### Calculated band gap, ionisation energy and electron affinity of films with (001) faces that contain germanium

Listed are 6 films with (001) faces that contain germanium and their band gap, ionisation energy and electron affinity. The calculations used LDA and were carried out in CP2K. Relaxation of the structures was done earlier, using PBEsol.

| crystal | crystal structure | film | band gap (eV) | ionisation energy (eV) | electron affinity (eV) |
|---|---|---|---|---|---|
| PbGeO3(001) | C2/m | 6.7 Å | 1.8 | 6.087 | 4.325 |
| Ge(001) | P4_32_12 | 7.0 Å, H-capped | 1.5 | 4.846 | 3.317 |
| SiGeN2O(001) | P2_1 | 14.4 Å | 2.8 | 6.835 | 4.026 |
| TiGe2O6(001) | C2 | 5.8 Å | 2.3 | 7.580 | 5.297 |
| SiGe(001) | C2/m | 20.1 Å, H-capped | 0.8 | 4.297 | 3.539 |
| SiGeO4(001) | P2_1 | 14.0 Å | 2.6 | 8.199 | 5.632 |

Among these crystals, SiGeN2O(001) has the largest band gap (2.8 eV) and SiGe(001) the smallest band gap (0.8 eV). Where the ionisation energy is higher, the band gap is mostly larger too. TiGe2O6(001) and SiGeN2O(001) go against this. Although TiGe2O6(001) has the higher ionisation energy of the two (7.580 eV and 6.835 eV), its band gap of 2.3 eV is smaller than the 2.8 eV of SiGeN2O(001).